## Calculated values of band gaps for crystals with the wurtzite structure

The table lists 8 crystals with the wurtzite structure together with their band gaps, calculated with LDA in FLEUR MaX-R8.1. Unlike the other columns, the mean atomic mass is obtained from the formula and not from calculation.

| crystal | mean atomic mass (u) | band gap (eV) |
|---|---|---|
| CdO | 64 | 0.000 |
| InSb | 118 | 0.000 |
| InAs | 95 | 0.000 |
| InN | 64 | 0.000 |
| GaAs | 72 | 0.382 |
| ZnO | 41 | 0.807 |
| AlAs | 51 | 1.604 |
| MgO | 20 | 3.537 |

Crystals with a larger band gap tend to have a lower mean atomic mass. Of GaAs and CdO, it is GaAs that has the larger band gap (0.382 eV, against 0.000 eV for CdO). Its mean atomic mass, however, is higher: 72 u against 64 u.

Of the crystals listed, 3 contain indium. Their mean band gap is 0.000 eV, while that of the others is 1.266 eV. For AlAs 1.604 eV, GaAs 0.382 eV, InAs 0.000 eV, in which one element moves down its group, each step brings a decrease in band gap. The band gaps obtained with LDA are, as a rule, underestimated relative to measurement.